Table of Young's modulus and volume per atom for crystals of space group I-4

Calculations with MACE-MPA-0 in MACE were carried out for 13 crystals of space group I-4, and the resulting Young's modulus and volume per atom are collected in the table.

```json
[
  {"crystal": "Ag2ReTcO8", "Young's modulus (GPa)": 21.1, "volume per atom (Å³)": 15.282},
  {"crystal": "Si9Ge", "Young's modulus (GPa)": 121.0, "volume per atom (Å³)": 20.705},
  {"crystal": "MgHgGe2As4", "Young's modulus (GPa)": 47.0, "volume per atom (Å³)": 26.086},
  {"crystal": "MgZn4O5", "Young's modulus (GPa)": 114.3, "volume per atom (Å³)": 12.362},
  {"crystal": "SiSnSe4", "Young's modulus (GPa)": 23.6, "volume per atom (Å³)": 30.335},
  {"crystal": "AlIn4SbP4", "Young's modulus (GPa)": 76.1, "volume per atom (Å³)": 26.696},
  {"crystal": "MgZnGe2Sb4", "Young's modulus (GPa)": 32.0, "volume per atom (Å³)": 30.823},
  {"crystal": "In2CdSe4", "Young's modulus (GPa)": 34.3, "volume per atom (Å³)": 30.607},
  {"crystal": "Li2GaInS4", "Young's modulus (GPa)": 55.6, "volume per atom (Å³)": 22.001},
  {"crystal": "Ga4InN5", "Young's modulus (GPa)": 216.6, "volume per atom (Å³)": 12.412},
  {"crystal": "Si4GeC5", "Young's modulus (GPa)": 362.8, "volume per atom (Å³)": 10.871},
  {"crystal": "Zn2GaPN4", "Young's modulus (GPa)": 222.7, "volume per atom (Å³)": 10.911},
  {"crystal": "AlGaAg2S4", "Young's modulus (GPa)": 50.6, "volume per atom (Å³)": 21.976}
]
```

The largest volume per atom in the table is found for MgZnGe2Sb4 (30.823 Å³), and the smallest volume per atom for Si4GeC5 (10.871 Å³). Where a crystal has a larger volume per atom than another, its Young's modulus is in most cases lower. An exception is found for AlIn4SbP4 and Ag2ReTcO8: AlIn4SbP4 has the larger volume per atom of the two (26.696 Å³ against 15.282 Å³), yet its Young's modulus is higher (76.1 GPa against 21.1 GPa). Similar volume per atom does not mean similar Young's modulus here: Si4GeC5 and Zn2GaPN4 are at 10.871 Å³ and 10.911 Å³ in volume per atom, but at 362.8 GPa and 222.7 GPa in Young's modulus.